Table of films that contain germanium with ionisation energy, electron affinity and minimum direct gap

Here we collect ionisation energy, electron affinity and minimum direct gap of 11 films that contain germanium, each value calculated with PBEsol using GPAW.

| crystal | crystal structure | film | ionisation energy (eV) | electron affinity (eV) | minimum direct gap (eV) |
|---|---|---|---|---|---|
| GeO2(100) | P4_2/mnm | 6.6 Å | 8.48 | 6.194 | 2.4 |
| TiGeO4(100) | Cmmm | 6.4 Å | 7.82 | 5.205 | 2.6 |
| ZnGeN2(11-20) | P3m1 | 4.8 Å | 5.64 | 5.082 | 0.6 |
| SiGe(010) | Ama2 | 5.5 Å, H-capped | 5.20 | 3.360 | 1.8 |
| VGe2Sb(11-20) | R3m | 3.6 Å | 4.77 | 4.490 | 0.4 |
| Ge5Te3S2(010) | Cm | 6.0 Å | 4.77 | 4.265 | 0.6 |
| Ge4SnTe5(010) | Cm | 6.3 Å | 4.68 | 4.344 | 0.4 |
| SiGe3(11-20) | R3m | 7.9 Å, H-capped | 4.49 | 3.374 | 1.1 |
| SiGe5(100) | Imm2 | 8.0 Å, H-capped | 4.46 | 3.371 | 1.1 |
| SiGeSn(100) | Imm2 | 8.2 Å, H-capped | 4.46 | 3.590 | 0.9 |
| SiGe2(001) | C2/c | 16.2 Å, H-capped | 4.44 | 3.740 | 0.7 |

Among these crystals, GeO2(100) shows the highest ionisation energy (8.48 eV), while SiGe2(001) shows the lowest (4.44 eV). The table shows the electron affinity mostly following the ionisation energy: higher ionisation energy, larger electron affinity. SiGe(010) and SiGe2(001) do not fit the tendency. With the higher ionisation energy (5.20 eV against 4.44 eV), SiGe(010) still has the smaller electron affinity (3.360 eV against 3.740 eV). Averaged over the 5 crystals that contain silicon, the ionisation energy is 4.61 eV, against 6.03 eV for the rest.